# Calculated net spin moment per atom and density of states near the Fermi level for sheets that contain selenium

Below are 6 sheets that contain selenium. Their net spin moment per atom and density of states near the Fermi level come from calculations with PW91, run in FLEUR MaX-R8.1. These results rest on structures relaxed with PBEsol, which is another method than the one used here.

| crystal | net moment per atom (μB) | DOS within 0.2 eV of the Fermi level (states/eV per atom) |
|---|---|---|
| HfVSe4 | 0.190 | 0.4 |
| Cr3Se4 | 1.428 | 0.5 |
| TiVTe2Se2 | 0.218 | 0.5 |
| V3Se4S2 | 0.139 | 0.6 |
| VSe2 | 0.132 | 0.6 |
| V3Se4 | 0.947 | 1.0 |

The largest net spin moment per atom in this set belongs to Cr3Se4, and the smallest net spin moment per atom belongs to VSe2. Their values are 1.428 μB and 0.132 μB. The net spin moment per atom and the density of states near the Fermi level show no clear relation in this table.